Calculated surface energy, density of states near the Fermi level and mean nearest-neighbour distance for 10 films with (111) faces. Method: r2SCAN. Code: VASP.

```
crystal     crystal structure    film  surface energy (J/m²)  DOS within 0.2 eV of the Fermi level (states/eV per atom)  mean nearest-neighbour distance (Å)
Cr(111)                   bcc   4.9 Å                  3.809                                                       1.18                                2.218
Ni2Si(111)       antifluorite  12.1 Å                  1.510                                                       0.45                                2.252
FeCo3(111)         Cu3Au type   8.0 Å                  2.490                                                       0.83                                2.468
Ni3Ge(111)         Cu3Au type   8.1 Å                  1.828                                                       1.19                                2.468
Ru(111)                   fcc   8.7 Å                  2.589                                                       1.55                                2.584
Rh(111)                   fcc   8.8 Å                  2.293                                                       1.56                                2.661
HgPt3(111)         Cu3Au type   4.6 Å                  1.214                                                       1.24                                2.748
Th3Na(111)         Cu3Au type   8.6 Å                  0.910                                                       1.77                                3.450
Sr(111)                   bcc   5.4 Å                  0.409                                                       1.35                                3.897
Ba(111)                   fcc   3.6 Å                  0.346                                                       4.67                                4.562
```

The density of states near the Fermi level of Ba(111) is the highest here, 4.67 states/eV per atom. That of Ni2Si(111) is the lowest, 0.45 states/eV per atom. Where the mean nearest-neighbour distance is larger, the density of states near the Fermi level is mostly higher as well. HgPt3(111) is an exception with respect to Ru(111). Its mean nearest-neighbour distance is larger (2.748 Å against 2.584 Å), but its density of states near the Fermi level is lower (1.24 states/eV per atom against 1.55 states/eV per atom). Same for Sr(111) and Rh(111). Sr(111) has the larger mean nearest-neighbour distance, 3.897 Å against 2.661 Å. Its density of states near the Fermi level of 1.35 states/eV per atom is still lower than the 1.56 states/eV per atom of Rh(111).